### Band gap and net spin moment per atom across crystals of four elements

Here are 7 crystals of four elements. Their band gap and net spin moment per atom were calculated with LDA+U in GPAW 26.7.0. Relaxation was done separately, with r2SCAN. Only the mean atomic mass is not a calculated value. It follows from the formula.

```
crystal	structure	mean atomic mass (u)	band gap (eV)	net moment per atom (μB)
MnH4Cl2O2	C2/m	17.99	3.67	0.556
HfTiV2O8	Pm	38.02	1.28	0.167
Sr3HfMn2O9	P4/mmm	46.35	0.00	0.000
Hf2TiVO8	Pmm2	48.65	0.87	0.083
Sr2NiWO6	I4/m	51.38	2.79	0.200
Hf2NbVO8	Cmm2	52.40	1.55	0.167
Ba3Ta2NiO9	P-3m1	65.10	3.34	0.133
```

MnH4Cl2O2 has the largest net spin moment per atom (0.556 μB), Sr3HfMn2O9 the smallest (0.000 μB). A larger band gap usually goes with a larger net spin moment per atom. Compare Ba3Ta2NiO9 and HfTiV2O8: the band gap of Ba3Ta2NiO9 is larger (3.34 eV against 1.28 eV), while its net spin moment per atom is smaller (0.133 μB against 0.167 μB). The net spin moment per atom averages 0.104 μB over the 4 crystals that contain hafnium and 0.296 μB over the rest. Some of these crystals exist only on paper, and calculations of this kind can't show which of them can be made.